The minimum direct gaps of 11 crystals that contain selenium, calculated at the PBE+D3(BJ) level with VASP, are listed in the table. The geometries used here were obtained from an earlier relaxation with PBEsol. Mean atomic masses were obtained from the formulae rather than from the calculations.

```
crystal	structure	mean atomic mass (u)	minimum direct gap (eV)
RbSeCF3	P2_1/c	38.91	3.74
Zn3BeSeS3	R3m	47.54	1.96
NaLiAl2Se4	C222_1	49.97	2.63
Zn3SeS2	P3m1	56.54	1.64
Mg2Zn3Se5	R3m	63.96	1.62
ZnSe	wurtzite	72.18	1.41
GaAgSe2	I-42d	83.88	0.29
Ag3AsSe3	R3c	90.78	0.95
CdSe	zinc blende	95.69	0.62
Ba2InSbSe5	Cmc2_1	100.68	1.25
Cd3Te2Se	I-4m2	111.90	0.62
```

Crystals with a higher mean atomic mass tend to show a smaller minimum direct gap. An exception is provided by Ba2InSbSe5 and GaAgSe2: Ba2InSbSe5 has the higher mean atomic mass (100.68 u against 83.88 u), yet its minimum direct gap is larger (1.25 eV against 0.29 eV). The minimum direct gaps range from 0.29 eV for GaAgSe2 to 3.74 eV for RbSeCF3.